**Crystals of space group R3m: elastic constant C44, mean nearest-neighbour distance, effective hole mass and shear modulus**

The table below lists the elastic constant C44, mean nearest-neighbour distance, effective hole mass and shear modulus of 13 crystals of space group R3m. All values were calculated with PBEsol in VASP.

| crystal | C44 (GPa) | mean nearest-neighbour distance (Å) | hole mass (mₑ) | shear modulus (GPa) |
|---|---|---|---|---|
| ScAlO3 | 124.6 | 1.91 | 0.869 | 97.0 |
| ZrSiGe4N8 | 98.7 | 1.93 | 0.785 | 113.3 |
| VInC2 | 33.6 | 1.94 | 0.800 | 46.8 |
| SiSnC2 | 99.5 | 1.95 | 0.405 | 117.1 |
| Al2In3P5 | 32.0 | 2.44 | 0.236 | 36.6 |
| Al4SbAs2P | 32.0 | 2.45 | 0.261 | 37.0 |
| Al5SbAs4 | 31.9 | 2.48 | 0.267 | 36.5 |
| NbCu3Te3Se | 24.0 | 2.49 | 0.361 | 24.2 |
| Zn5Te3Se2 | 22.1 | 2.51 | 0.191 | 25.3 |
| MgZnCd2Se4 | 14.5 | 2.54 | 0.230 | 17.2 |
| NbAg3Te3Se | 15.6 | 2.60 | 0.404 | 12.4 |
| ZnAlSbTe | 23.2 | 2.63 | 0.183 | 26.2 |
| CsGeBr3 | 13.2 | 2.88 | 0.052 | 11.6 |

Of all entries, ScAlO3 has the highest elastic constant C44 (124.6 GPa) and CsGeBr3 has the lowest elastic constant C44 (13.2 GPa). As a rough rule in this set, the higher the shear modulus, the higher the elastic constant C44, with some pairs breaking the pattern. There are exceptions, ZrSiGe4N8 among them. Its shear modulus (113.3 GPa) is higher than that of ScAlO3 (97.0 GPa), while its elastic constant C44 (98.7 GPa) is lower than that of ScAlO3 (124.6 GPa). The 4 crystals that contain selenium have a mean elastic constant C44 of 19.1 GPa. The others average 54.3 GPa.